The table below lists the work function and density of states near the Fermi level of 11 films that contain carbon. I calculated all values with RPBE in SIESTA. I took the crystal structures from earlier relaxations with PBE.

| crystal | crystal structure | film | work function (eV) | DOS within 0.2 eV of the Fermi level (states/eV per atom) |
|---|---|---|---|---|
| TiMoC(11-20) | P3m1 | 6.0 Å | 2.89 | 0.9 |
| CaAl2C2(110) | P2/m | 10.0 Å | 2.97 | 0.2 |
| Ti2Mo2CN(100) | I-4m2 | 8.5 Å | 3.32 | 0.7 |
| ZrHfC2(001) | – | 9 Å, Zr at the surface | 3.33 | 0.2 |
| ZrTi2C3(10-10) | P-3m1 | 11.0 Å | 3.34 | 0.5 |
| HfNbC2(001) | – | 9 Å, Nb at the surface | 3.52 | 0.2 |
| HfC(001) | rock salt | 9.3 Å | 3.56 | 0.1 |
| Ta2NbC3(001) | Immm | 4.8 Å | 3.78 | 0.6 |
| YNi2B2C(100) | I4/mmm | 3.5 Å | 3.82 | 0.6 |
| Ta3CN2(010) | Amm2 | 13.8 Å | 4.07 | 0.4 |
| Ta6CN5(010) | Amm2 | 13.7 Å | 4.27 | 0.3 |

Knowing the work function of a crystal in this table tells me little about its density of states near the Fermi level. The density of states near the Fermi level ranges from 0.1 states/eV per atom for HfC(001) up to 0.9 states/eV per atom for TiMoC(11-20). Of the crystals in the table, 3 contain titanium. Their mean density of states near the Fermi level is 0.7 states/eV per atom, against 0.3 states/eV per atom for the remaining ones.